A look at longitudinal speed of sound, shear modulus and lattice parameter a in crystals of the Cu3Au type

Calculations with EAM, run in LAMMPS 22 Jul 2025, supplied the longitudinal speed of sound, shear modulus and lattice parameter a of the 9 crystals of the Cu3Au type collected in the table below.

```
crystal  longitudinal speed of sound (km/s)  shear modulus (GPa)  a (Å)
Co3Cu                                   5.3                 61.9  3.561
CoPt3                                   4.5                 80.8  3.821
CuPt3                                   4.3                 75.4  3.818
Ni3Au                                   4.1                 49.7  3.672
Fe3Pt                                   4.1                 36.0  3.627
Ag3Pt                                   3.8                 44.2  3.994
NiAu3                                   3.5                 38.7  3.966
MgAu3                                   3.4                 27.5  4.129
AlPb3                                   2.7                 13.7  4.784
```

In most cases, the crystals with the higher shear modulus are also the ones with the higher longitudinal speed of sound. Not every crystal follows suit. Although Ag3Pt exceeds Fe3Pt in shear modulus, with 44.2 GPa against 36.0 GPa, its longitudinal speed of sound of 3.8 km/s is lower than that of Fe3Pt, which is 4.1 km/s. The highest shear modulus in the table belongs to CoPt3, at 80.8 GPa, while AlPb3 sits at the other end with 13.7 GPa. The 4 crystals in the table that contain platinum have a mean shear modulus of 59.1 GPa, compared with 38.3 GPa for the rest.